Crystals that contain carbon compared by Debye temperature, bulk modulus and shear modulus

The table below lists the Debye temperature, bulk modulus and shear modulus of 18 crystals that contain carbon, all calculated with PBEsol in the unnamed code.

```
crystal       structure  elastic Debye temperature (K)  bulk modulus (GPa)  shear modulus (GPa)
W2C           CdI2 type                         447.84              334.96                165.5
Ta2VC3             Immm                         648.65              330.34                221.0
Nb4CN3           P4/mmm                         679.22              329.71                168.4
TiMoCN             P4mm                         743.34              318.48                165.6
HfTa2C3          I4/mmm                         583.95              312.29                223.7
Cr6Cu2CN          Fm-3m                         566.08              261.35                101.1
Zr3VC4             Cmmm                         749.50              248.74                176.7
ZrCrCN           P4/mmm                         731.09              243.28                157.1
VMoSiC             P3m1                         607.40              243.05                114.2
AlWMoC             P3m1                         483.69              237.73                119.8
Nb3AlC2        P6_3/mmc                         641.33              213.65                146.3
YC2              P6/mmm                         652.18              212.30                113.7
Y2C3N6             C2/m                         509.84              108.64                 45.4
Si3Ge2SnC2         P3m1                         473.21              104.84                 61.7
Si6SnC               Pm                         536.76               99.02                 61.7
CuAg2Se3C3N3         Cm                         184.76               35.31                  8.8
Mn2FeAs6C6        P-31m                         147.52               25.47                  5.4
RbSeCF3          P2_1/c                         134.90                8.81                  3.8
```

As a rule, shear modulus and bulk modulus rise together in this table. Not every pair fits. With a shear modulus of 223.7 GPa, HfTa2C3 is ahead of W2C at 165.5 GPa, but its bulk modulus of 312.29 GPa is lower than the 334.96 GPa of W2C. W2C tops the list for bulk modulus with 334.96 GPa, while RbSeCF3 comes last with 8.81 GPa.